For each of 12 films with (110) faces, the following table gives the density of states near the Fermi level, work function and mean nearest-neighbour distance as calculated with PBEsol in VASP.

```
crystal,crystal structure,film,DOS within 0.2 eV of the Fermi level (states/eV per atom),work function (eV),mean nearest-neighbour distance (Å)
FeCoNi2(110),Pmmm,8.0 Å,0.94,5.136,2.4064
FePt2Mo(110),P4/mmm,3.8 Å,0.88,4.957,2.5278
CoSi2(110),–,"11 Å, Si at the surface",0.45,4.935,2.2884
CoSi(110),CsCl type,7.8 Å,0.68,4.919,2.3207
CoAuSb4(110),P2/m,12.7 Å,0.38,4.666,2.4939
TiNbRu2(110),P4/mmm,8.6 Å,0.72,4.548,2.6031
WSi2(110),I4/mmm,9.1 Å,0.48,4.416,2.5234
Al5NiAg2(110),Pmm2,7.0 Å,0.30,4.352,2.5788
CdPtPb(110),half-Heusler,9.2 Å,0.47,4.265,2.7576
Al(110),fcc,5.6 Å,0.44,4.146,2.7782
Mg2ScAg3(110),–,"7 Å, Mg at the surface",0.66,3.769,2.8194
Li2MgTl(110),Heusler,4.7 Å,0.49,3.412,2.9493
```

In most cases, a larger work function goes together with a smaller mean nearest-neighbour distance. Compared with CoSi2(110), FeCoNi2(110) has a larger work function (5.136 eV vs. 4.935 eV) and still a larger mean nearest-neighbour distance (2.4064 Å vs. 2.2884 Å), contrary to the trend.

With 5.136 eV, FeCoNi2(110) shows the largest work function in the table, while the smallest work function, 3.412 eV, belongs to Li2MgTl(110). Splitting the table into the 4 crystals that contain cobalt and the rest gives mean values of work function of 4.914 eV and 4.233 eV, respectively.